# Calculated ionisation energy and electron affinity of films with (11-20) faces

Calculations with GPAW 26.7.0 at the PBE level furnish the ionisation energy and electron affinity of the 8 films with (11-20) faces collected in the following table. The calculations start from structures that had been relaxed with PBEsol.

<table>
<tr><th>crystal</th><th>crystal structure</th><th>film</th><th>ionisation energy (eV)</th><th>electron affinity (eV)</th></tr>
<tr><td>HgSnN2(11-20)</td><td>R3m</td><td>5.4 Å</td><td>5.017</td><td>4.95</td></tr>
<tr><td>CaCdGeP2(11-20)</td><td>P6_3mc</td><td>7.9 Å</td><td>4.593</td><td>4.55</td></tr>
<tr><td>Cd2SeS(11-20)</td><td>R3m</td><td>8.4 Å</td><td>5.870</td><td>4.26</td></tr>
<tr><td>Cd2PI(11-20)</td><td>P3m1</td><td>10.9 Å</td><td>4.933</td><td>3.93</td></tr>
<tr><td>CdHgSeS(11-20)</td><td>R3m</td><td>4.2 Å</td><td>5.539</td><td>3.82</td></tr>
<tr><td>CaAlCuSb2(11-20)</td><td>P3m1</td><td>6.6 Å</td><td>3.897</td><td>3.80</td></tr>
<tr><td>AlGaAsN(11-20)</td><td>R3m</td><td>3.5 Å</td><td>5.325</td><td>3.10</td></tr>
<tr><td>HgCdTe2(11-20)</td><td>P3m1</td><td>4.6 Å</td><td>5.205</td><td>3.07</td></tr>
</table>

At 4.95 eV, the electron affinity of HgSnN2(11-20) is the largest in the table, whereas that of HgCdTe2(11-20), at 3.07 eV, is the smallest. The electron affinity does not appear to follow the ionisation energy in any consistent way here.